# Computed density of states near the Fermi level and maximum atomic spin moment for a set of crystals of two elements

Listed below are the density of states near the Fermi level and maximum atomic spin moment of 20 crystals of two elements, each of them calculated at the PBE level with Quantum ESPRESSO. Before these calculations were carried out, the crystal structures had been relaxed with a different method, PBEsol.

| crystal | DOS within 0.2 eV of the Fermi level (states/eV per atom) | max. spin moment of an atom (μB) |
|---|---|---|
| VO2 (P4_2/mnm) | 0.49 | 0.8 |
| Fe5Pt (P-3m1) | 0.99 | 2.8 |
| FeNi (P4/mmm) | 0.61 | 2.6 |
| Al3Co2 (R-3m) | 0.66 | 0.7 |
| MnO (P4_2/mmc) | 0.49 | 2.8 |
| AgRu (Cmmm) | 1.07 | 0.8 |
| Fe3Pd (Cu3Au type) | 1.04 | 2.7 |
| MnO2 (rutile) | 0.19 | 2.2 |
| MnPb (P2_13) | 0.92 | 3.3 |
| FePt (P4/mmm) | 0.63 | 2.9 |
| FePt3 (Cmmm) | 0.96 | 3.2 |
| FeNi (Pmm2) | 0.82 | 2.7 |
| MnB (Pnma) | 0.51 | 1.8 |
| FeCo2 (CdI2 type) | 0.98 | 2.4 |
| Fe3Co2 (I4/mmm) | 0.64 | 2.8 |
| Co2Cu (CdI2 type) | 0.68 | 1.7 |
| FeO (rock salt) | 0.61 | 3.4 |
| Al3Co (R-3m) | 0.48 | 0.6 |
| CoPd (Cmmm) | 0.96 | 2.0 |
| FeCo (R-3m) | 1.08 | 2.4 |

Of all the crystals listed, FeO shows the largest maximum atomic spin moment (3.4 μB), while the smallest maximum atomic spin moment belongs to Al3Co (0.6 μB). No clear relation between the density of states near the Fermi level and the maximum atomic spin moment emerges from these results. Although the density of states near the Fermi level of AgRu (1.07 states/eV per atom) is almost identical to that of FeCo (1.08 states/eV per atom), the two differ markedly in maximum atomic spin moment, with 0.8 μB against 2.4 μB. The 10 crystals that contain iron have a mean maximum atomic spin moment of 2.8 μB, while the remaining ones have a mean of 1.7 μB.